In this exercise we examine 10 crystals that contain titanium. The table reports their elastic constant C12 and density, each calculated with PBEsol as implemented in Quantum ESPRESSO.

```
crystal   structure  C12 (GPa)  density (g/cm³)
Ti3AlB        Pm-3m      41.63              4.0
TiS       NiAs type      98.86              4.7
TiPbS3         P4mm      47.17              5.1
TiAlCu         P3m1      74.86              5.3
BaSrTiO4       I4mm      75.25              5.6
TiNbN2       P4/mmm     276.81              7.0
TiAl2Ru3     P4/mmm     145.12              8.3
TiWC2        P4/mmm     255.96             10.6
Hf2TiC2N      P-3m1     131.96             10.9
TiTa2Ru3     P4/mmm     168.10             13.2
```

A higher density is generally accompanied by a higher elastic constant C12 in this table. One exception is Hf2TiC2N. Its density of 10.9 g/cm³ exceeds the 7.0 g/cm³ of TiNbN2, while its elastic constant C12, at 131.96 GPa, is lower than that of TiNbN2, at 276.81 GPa. The elastic constant C12 ranges from 41.63 GPa for Ti3AlB to 276.81 GPa for TiNbN2.